Listed: electron affinity, minimum direct gap and ionisation energy of 9 films that contain oxygen. All values were calculated with r2SCAN+D3(BJ) in the unnamed code. The crystal structures had been relaxed beforehand with r2SCAN.

| crystal | crystal structure | film | electron affinity (eV) | minimum direct gap (eV) | ionisation energy (eV) |
|---|---|---|---|---|---|
| SrBiClO2(100) | Cmcm | 11.4 Å | 4.1 | 2.08 | 6.15 |
| NbAlO4(010) | Pbcn | 16.9 Å | 4.0 | 3.14 | 7.08 |
| Sr2HfSiO6(110) | Fm-3m | 8.2 Å | 3.7 | 1.62 | 5.32 |
| SrBiIO2(100) | Cmcm | 8.8 Å | 4.4 | 1.37 | 5.75 |
| Al2Ga2GeO8(001) | C2/m | 15.2 Å | 4.8 | 2.16 | 6.99 |
| KSbO3(10-11) | R-3 | 9.1 Å | 1.7 | 3.18 | 4.91 |
| ZrTiO4(110) | C2/m | 3.7 Å | 3.4 | 4.28 | 7.67 |
| Ga2O3(001) | C2/m | 22.6 Å | 5.3 | 1.76 | 7.06 |
| La3LuO6(010) | Cm | 7.7 Å | 1.0 | 3.24 | 4.22 |

The minimum direct gap ranges from 1.37 eV for SrBiIO2(100) to 4.28 eV for ZrTiO4(110). A larger minimum direct gap tends to go with a smaller electron affinity, though not in every case. Al2Ga2GeO8(001) and Sr2HfSiO6(110) run against this. Al2Ga2GeO8(001) has the larger minimum direct gap (2.16 eV against 1.62 eV), but its electron affinity, 4.8 eV, is larger than the 3.7 eV of Sr2HfSiO6(110). The tendency is also not followed by Ga2O3(001) when compared with SrBiIO2(100). Although a larger minimum direct gap is recorded for Ga2O3(001) (1.76 eV, against 1.37 eV for SrBiIO2(100)), its electron affinity of 5.3 eV is larger than that of SrBiIO2(100), which is 4.4 eV. Split by whether they contain strontium, the crystals give mean minimum direct gaps of 1.69 eV (3 crystals) and 2.96 eV (the rest). The minimum direct gap of NbAlO4(010) (3.14 eV) is close to that of KSbO3(10-11) (3.18 eV). Their electron affinities, 4.0 eV and 1.7 eV, differ clearly.